# Comparing crystals of space group Pmm2 by shear modulus, bulk modulus, maximum zone-centre phonon frequency without LO shift and minimum optical phonon frequency

Here we collect 8 crystals of space group Pmm2 and their shear modulus, bulk modulus, maximum zone-centre phonon frequency without LO shift and minimum optical phonon frequency. Every value was calculated with MACE-MPA-0, using MACE 0.3.16.

```
crystal      shear modulus (GPa)  bulk modulus (GPa)  max. phonon at Γ, no LO shift (cm⁻¹)  min. optical phonon at Γ (cm⁻¹)
In3Cu3Sb2                     12                48.6                                   183                            30.45
GaIn3SbAs3                    21                49.5                                   215                            46.73
Fe3Ni4Pd4Pt                   84               187.7                                   243                            78.29
Pd2SiGe                       41               122.8                                   277                            88.86
Al2CuAg                       35                98.2                                   309                            91.90
In3As2P                       23                58.3                                   311                            38.70
TaCrN2                       145               274.6                                   479                           113.25
TaMoN2                       158               418.0                                   568                           143.52
```

The bulk modulus ranges from 48.6 GPa for In3Cu3Sb2 up to 418.0 GPa for TaMoN2. Ranking the crystals by bulk modulus gives exactly the ranking by shear modulus, with no crystal out of place.